## Maximum atomic spin moment and density of states near the Fermi level across crystals that contain chromium

The table below lists the maximum atomic spin moment and density of states near the Fermi level of 6 crystals that contain chromium, all calculated with revPBE in FLEUR MaX-R8.1. Before these calculations, the structures had been relaxed with PBEsol.

```
crystal	max. spin moment of an atom (μB)	DOS within 0.2 eV of the Fermi level (states/eV per atom)
CrSb2 (Pnnm)	2.065	0.54
CrCdTeS (P3m1)	3.142	0.54
MnCrTeS (P3m1)	3.608	0.50
ZrCrN2 (P4/mmm)	2.639	0.34
LaCrGe3 (P6_3/mmc)	1.402	0.34
CrCdO2 (P2_1/m)	2.858	0.31
```

Sorting by density of states near the Fermi level tells little about maximum atomic spin moment. The two look unrelated in this set.